The table lists the change in volume per atom, maximum atomic spin moment, distance to the site's neighbours and gap between filled and empty levels of 6 point defects in crystals that contain lanthanum, calculated with r2SCAN in VASP.

```
crystal   crystal structure                      defect  change in volume (%)  max. spin moment of an atom (μB)  mean distance to neighbours (Å)  gap between filled and empty levels (eV)
La3ScO6                Amm2                     16.7% F                   2.9                               0.2                            2.730                                     0.000
KLaO2                  R-3m  Ba-doped, cell of 28 atoms                   1.6                               0.1                            2.645                                     0.000
LaAlO3                 R-3c  Pb-doped, cell of 40 atoms                   0.2                               0.2                            2.699                                     0.145
La2YAlO6                R-3                     16.7% N                   2.0                               0.6                            2.029                                     0.796
LaBr3                P6_3/m   S-doped, cell of 24 atoms                  -0.5                               0.5                            2.998                                     1.143
LaY2AlO6                 R3                     8.33% N                   0.8                               0.5                            2.260                                     1.429
```

In most cases, the gap between filled and empty levels is larger where the maximum atomic spin moment is larger. Comparing La2YAlO6 with 16.7% N with LaY2AlO6 with 8.33% N gives a counterexample. The maximum atomic spin moment of La2YAlO6 with 16.7% N (0.6 μB) exceeds that of LaY2AlO6 with 8.33% N (0.5 μB), while the gap between filled and empty levels of La2YAlO6 with 16.7% N (0.796 eV) is smaller than that of LaY2AlO6 with 8.33% N (1.429 eV).